## Films that contain tellurium and their calculated ionisation energy, minimum direct gap and electron affinity

The ionisation energy, minimum direct gap and electron affinity of the 10 films that contain tellurium in the following table are calculated values, obtained with HISS as implemented in the unnamed code. Each structure entered these calculations after a prior relaxation with PBEsol.

```json
[
  {"crystal": "Rh4As3PTe4(001)", "crystal structure": "–", "film": "12 Å, P at the surface", "ionisation energy (eV)": 5.330, "minimum direct gap (eV)": 0.775, "electron affinity (eV)": 4.6},
  {"crystal": "RhAsTe(001)", "crystal structure": "–", "film": "12 Å, As at the surface", "ionisation energy (eV)": 5.317, "minimum direct gap (eV)": 0.799, "electron affinity (eV)": 4.6},
  {"crystal": "Hg2Pb3Te5(11-20)", "crystal structure": "–", "film": "11 Å, Hg at the surface", "ionisation energy (eV)": 5.282, "minimum direct gap (eV)": 1.218, "electron affinity (eV)": 4.5},
  {"crystal": "Rh4BiAs3Te4(001)", "crystal structure": "–", "film": "12 Å, Bi at the surface", "ionisation energy (eV)": 4.935, "minimum direct gap (eV)": 0.736, "electron affinity (eV)": 4.3},
  {"crystal": "PbTe(11-20)", "crystal structure": "–", "film": "11 Å, Pb at the surface", "ionisation energy (eV)": 4.539, "minimum direct gap (eV)": 0.235, "electron affinity (eV)": 4.3},
  {"crystal": "ZrInAgTe3(010)", "crystal structure": "P2_1/m", "film": "4.1 Å", "ionisation energy (eV)": 5.915, "minimum direct gap (eV)": 1.861, "electron affinity (eV)": 4.1},
  {"crystal": "GeSn4Te5(11-20)", "crystal structure": "R-3m", "film": "4.4 Å", "ionisation energy (eV)": 4.792, "minimum direct gap (eV)": 1.104, "electron affinity (eV)": 3.7},
  {"crystal": "Mg5Zn5Te6S4(110)", "crystal structure": "–", "film": "11 Å, S at the surface", "ionisation energy (eV)": 6.201, "minimum direct gap (eV)": 2.778, "electron affinity (eV)": 3.4},
  {"crystal": "Mg5Zn5Te6Se4(110)", "crystal structure": "–", "film": "11 Å, Se at the surface", "ionisation energy (eV)": 6.328, "minimum direct gap (eV)": 2.966, "electron affinity (eV)": 3.4},
  {"crystal": "TeO2(101)", "crystal structure": "P4_12_12", "film": "8.1 Å", "ionisation energy (eV)": 7.180, "minimum direct gap (eV)": 3.994, "electron affinity (eV)": 3.2}
]
```

There is a general tendency for the ionisation energy to be higher in crystals whose minimum direct gap is larger. The tendency does not hold for every pair. Hg2Pb3Te5(11-20) has the larger minimum direct gap (1.218 eV against 0.775 eV for Rh4As3PTe4(001)), yet its ionisation energy of 5.282 eV is lower than that of Rh4As3PTe4(001), at 5.330 eV. The minimum direct gap is largest for TeO2(101), at 3.994 eV, and smallest for PbTe(11-20), at 0.235 eV.